## Worked example: elastic constant C33, minimum direct gap and shear modulus of crystals of space group P-3m1

Using Quantum ESPRESSO at the PBEsol level, we computed the elastic constant C33, minimum direct gap and shear modulus of 12 crystals of space group P-3m1. The table collects these results.

```
crystal	C33 (GPa)	minimum direct gap (eV)	shear modulus (GPa)
AlGa2N3	565	2.55	169.9
Ti2CN4	383	1.39	27.7
Al2GaInO6	344	2.80	94.6
ScGa2InO6	274	2.36	80.5
SrAl2C2	257	1.31	105.3
SrZn2N2	234	0.62	83.6
SrMg2N2	185	1.84	74.1
Sr2CaO3	184	3.41	63.9
Ca3SeS2	100	2.72	39.5
SrAg2Se2	86	0.42	17.4
Li6NCl3	72	2.16	27.6
Li6I3N	55	2.21	17.8
```

The minimum direct gap is largest for Sr2CaO3, at 3.41 eV, and smallest for SrAg2Se2, at 0.42 eV. For these crystals, the shear modulus and the minimum direct gap appear to vary independently of each other. The 3 crystals that contain oxygen have a mean minimum direct gap of 2.86 eV, the others one of 1.69 eV.